For 16 crystals of space group Pmm2, the table gives the mean nearest-neighbour distance, longitudinal speed of sound and transverse speed of sound, as calculated with PET-OMat-S in UPET 0.3.1.

| crystal | mean nearest-neighbour distance (Å) | longitudinal speed of sound (km/s) | transverse speed of sound (km/s) |
|---|---|---|---|
| Cu4Ag3Pt | 2.6576 | 4.002 | 1.8 |
| LaZrHf2 | 3.1477 | 3.358 | 1.9 |
| NiPdGe2 | 2.4867 | 4.422 | 2.1 |
| Fe8Co4Ni3Pd | 2.5028 | 4.898 | 2.2 |
| HfTiCuSb3 | 2.8436 | 4.152 | 2.3 |
| CoPtSiGe | 2.3852 | 4.831 | 2.3 |
| Nb3AlAgMo3 | 2.5804 | 5.253 | 2.5 |
| Ni2SiGe | 2.3592 | 5.426 | 2.6 |
| Ni3Cu3Si2 | 2.4789 | 5.639 | 2.6 |
| Mn2FeNi4Pt | 2.5265 | 4.746 | 2.7 |
| Fe2Ni4PdPt | 2.5379 | 4.718 | 2.8 |
| TiNi3Ir3W | 2.6243 | 5.256 | 2.9 |
| FeCo6Pd | 2.4666 | 5.422 | 3.1 |
| Ca2NbFeO6 | 2.0231 | 6.010 | 3.2 |
| V2GeSnH2 | 2.1098 | 5.636 | 3.2 |
| Al4SbAsP2 | 2.4531 | 6.084 | 3.5 |

Of all entries, LaZrHf2 has the largest mean nearest-neighbour distance and Ca2NbFeO6 the smallest: 3.1477 Å and 2.0231 Å. The longitudinal speed of sound tends to be lower where the mean nearest-neighbour distance is larger. An exception: the mean nearest-neighbour distance of TiNi3Ir3W is larger than that of NiPdGe2 (2.6243 Å against 2.4867 Å), but its longitudinal speed of sound is higher (5.256 km/s against 4.422 km/s). Another exception follows from the values. Mean nearest-neighbour distance: Ni3Cu3Si2 2.4789 Å, CoPtSiGe 2.3852 Å. Longitudinal speed of sound: Ni3Cu3Si2 5.639 km/s, CoPtSiGe 4.831 km/s. Thus Ni3Cu3Si2 has the larger mean nearest-neighbour distance of the two, while its longitudinal speed of sound is higher. NiPdGe2 and Ni3Cu3Si2 have nearly the same mean nearest-neighbour distance (2.4867 Å and 2.4789 Å) but clearly different longitudinal speeds of sound: 4.422 km/s and 5.639 km/s.

It remains open from these calculations whether all of these crystals can be made. Some of them are known only on paper.